The calculations cover 6 crystals of space group I-4 that contain carbon. They were run with PET-MAD-S 1.6 in UPET. The table collects the resulting lattice parameter a, bulk modulus and elastic constant C33.

| crystal | a (Å) | bulk modulus (GPa) | C33 (GPa) |
|---|---|---|---|
| Si4PbC5 | 7.1527 | 196.5 | 335.4 |
| Si4SnC5 | 7.1018 | 193.7 | 337.3 |
| ZrSi4C5 | 7.0702 | 199.3 | 312.9 |
| HfSi4C5 | 7.0682 | 203.7 | 320.2 |
| Si4GeC5 | 6.9582 | 199.9 | 352.5 |
| Si5CN8 | 6.3549 | 279.9 | 438.5 |

The largest lattice parameter a in the table is that of Si4PbC5. The smallest is that of Si5CN8. A larger lattice parameter a usually means a lower bulk modulus in this table. The link is a tendency, not an exact one. Si4PbC5 and Si4SnC5 do not fit the tendency. Si4PbC5 has a larger lattice parameter a (7.1527 Å, against 7.1018 Å for Si4SnC5). Its bulk modulus is higher all the same (196.5 GPa, against 193.7 GPa).